This table holds calculated gap between filled and empty levels and maximum shift of a host atom for 11 point defects in crystals that contain sulfur. The calculations used LDA as implemented in the unnamed code.

\begin{tabular}{lrrrr}
\hline
crystal & crystal structure & defect & gap between filled and empty levels (eV) & max. shift of a host atom (Å) \\
\hline
MgCdS2 & P3m1 & S vacancy (next to 1 Cd and 3 Mg), cell of 35 atoms & 1.940 & 0.82 \\
CaSeS & Cc & Se vacancy, cell of 23 atoms & 0.804 & 0.39 \\
InPS4 & I-4 & S interstitial, cell of 31 atoms & 1.617 & 0.56 \\
Hg8Te2Se3S3 & P3m1 & Se-on-S antisite (site 1 of 3), cell of 48 atoms & 0.000 & 0.14 \\
PbS & – & S vacancy, sheet, cell of 35 atoms & 0.630 & 0.30 \\
TiSnS4 & I-4 & Ti vacancy, cell of 29 atoms & 0.931 & 0.92 \\
In4SeS5 & C2 & Se-on-S antisite (site 3 of 3), cell of 40 atoms & 0.176 & 0.11 \\
Cd7Te2S5 & R3m & Cd vacancy (site 2 of 7), cell of 41 atoms & 0.000 & 0.51 \\
GeSnSeS3 & C2/m & Cu interstitial, cell of 25 atoms & 0.000 & 0.20 \\
SnPbSeS & – & Pb-on-Se antisite, sheet, cell of 36 atoms & 0.000 & 0.38 \\
Cd2HgSeS2 & Cm & Hg interstitial, cell of 37 atoms & 0.327 & 0.79 \\
\hline
\end{tabular}

Where the maximum shift of a host atom is larger, the gap between filled and empty levels is usually larger too. One case against the trend: for the Cd vacancy in Cd7Te2S5 the maximum shift of a host atom is 0.51 Å and the gap between filled and empty levels is 0.000 eV, for the S vacancy in PbS the maximum shift of a host atom is 0.30 Å and the gap between filled and empty levels is 0.630 eV. The larger maximum shift of a host atom here comes with the smaller gap between filled and empty levels. The same holds for the Pb-on-Se antisite in SnPbSeS against the Se-on-S antisite in In4SeS5: maximum shift of a host atom 0.38 Å against 0.11 Å, hence larger for the Pb-on-Se antisite in SnPbSeS, while the gap between filled and empty levels of the Pb-on-Se antisite in SnPbSeS (0.000 eV) is smaller than the 0.176 eV of the Se-on-S antisite in In4SeS5. Mean gap between filled and empty levels: 0.218 eV for the 6 crystals that contain selenium, 1.024 eV for the rest.